Calculated transverse speed of sound and density of crystals that contain fluorine

What follows is a table of 8 crystals that contain fluorine together with their transverse speed of sound and density. The values are not measured but calculated, using SevenNet-0+D3(BJ) as implemented in SevenNet 0.13.0.

| crystal | structure | transverse speed of sound (km/s) | density (g/cm³) |
|---|---|---|---|
| RbBF4 | Cmcm | 1.256 | 2.6 |
| NaLi7F8 | Fm-3m | 3.838 | 2.7 |
| K2PdF6 | Fm-3m | 1.721 | 3.5 |
| BaSrCa2F8 | P2/m | 2.615 | 4.0 |
| BaLiF3 | cubic perovskite | 2.735 | 5.1 |
| SrZnNF | P4/nmm | 2.315 | 5.5 |
| LiLuF4 | P2/c | 1.782 | 6.3 |
| Cd2HgF6 | C2/c | 1.423 | 7.2 |

In this table the density does not follow the transverse speed of sound in any evident manner. The highest density in the table belongs to Cd2HgF6 and the lowest to RbBF4, the two values being 7.2 g/cm³ and 2.6 g/cm³.